## Table of formation energy, mean nearest-neighbour distance and effective electron mass for crystals that contain indium

For 8 crystals that contain indium, I ran r2SCAN calculations in VASP and collected the formation energy, mean nearest-neighbour distance and effective electron mass in the table below.

```
crystal        structure  formation energy (eV/atom)  mean nearest-neighbour distance (Å)  electron mass (mₑ)
Al8In2Sb4AsP5         Cm                      −0.428                               2.4597               0.368
In2Pb2O5            Ima2                      −1.458                               2.1695               0.442
Sr2TaInO6           I4/m                      −2.999                               2.1261               0.623
InCd2CuS4          I-42m                      −0.713                               2.3992               0.110
Ga2In4As3P3           P1                      −0.395                               2.4636               0.053
In2SeS2             Imm2                      −0.705                               2.5163               0.189
InAgBr4           P2_1/c                      −0.914                               2.6763               0.581
Ga6In2SbAsP6          P1                      −0.412                               2.3998               0.104
```

Of all entries, Ga2In4As3P3 has the highest formation energy (−0.395 eV/atom), while the formation energy of Sr2TaInO6 is lowest (−2.999 eV/atom). The formation energy and the effective electron mass tend to move in opposite directions in this table. An exception to this is Al8In2Sb4AsP5 compared with InCd2CuS4. Its formation energy is higher (−0.428 eV/atom against −0.713 eV/atom), and still its effective electron mass (0.368 mₑ) is larger than that of InCd2CuS4 (0.110 mₑ).